For 7 films that contain sulfur we calculated the electron affinity, ionisation energy and minimum direct gap with PBE+D3(BJ), using SIESTA. The results are collected in the table below. Before these calculations, all structures had been relaxed with PBEsol.

```json
[
  {"crystal": "Mg3TeSeS(100)", "crystal structure": "Imm2", "film": "6.4 Å", "electron affinity (eV)": 3.1, "ionisation energy (eV)": 5.321, "minimum direct gap (eV)": 2.24},
  {"crystal": "BaSeS3(001)", "crystal structure": "P2_1/m", "film": "20.4 Å", "electron affinity (eV)": 3.7, "ionisation energy (eV)": 4.644, "minimum direct gap (eV)": 0.92},
  {"crystal": "ZnGa2S4(101)", "crystal structure": "I-42m", "film": "4.6 Å", "electron affinity (eV)": 4.0, "ionisation energy (eV)": 6.098, "minimum direct gap (eV)": 2.12},
  {"crystal": "Be2CdHgS4(11-20)", "crystal structure": "P3m1", "film": "5.6 Å", "electron affinity (eV)": 3.5, "ionisation energy (eV)": 5.798, "minimum direct gap (eV)": 2.30},
  {"crystal": "MgZn3S4(100)", "crystal structure": "Pmn2_1", "film": "9.6 Å", "electron affinity (eV)": 2.9, "ionisation energy (eV)": 6.014, "minimum direct gap (eV)": 3.14},
  {"crystal": "MgZnSeS(11-20)", "crystal structure": "R3m", "film": "6.0 Å", "electron affinity (eV)": 3.1, "ionisation energy (eV)": 5.887, "minimum direct gap (eV)": 2.78},
  {"crystal": "La2S2O(010)", "crystal structure": "Pnma", "film": "4.1 Å", "electron affinity (eV)": 2.4, "ionisation energy (eV)": 5.050, "minimum direct gap (eV)": 2.65}
]
```

Sorting by electron affinity and by minimum direct gap gives broadly opposite orders, since crystals with a larger electron affinity tend to have a smaller minimum direct gap. When ZnGa2S4(101) and BaSeS3(001) are compared, the tendency is reversed: ZnGa2S4(101) has the larger electron affinity, 4.0 eV against 3.7 eV, yet its minimum direct gap is larger, 2.12 eV against 0.92 eV. The largest minimum direct gap in the table belongs to MgZn3S4(100), and the smallest minimum direct gap belongs to BaSeS3(001). For the 3 crystals that contain magnesium, the mean minimum direct gap comes to 2.72 eV. For all others it comes to 2.00 eV.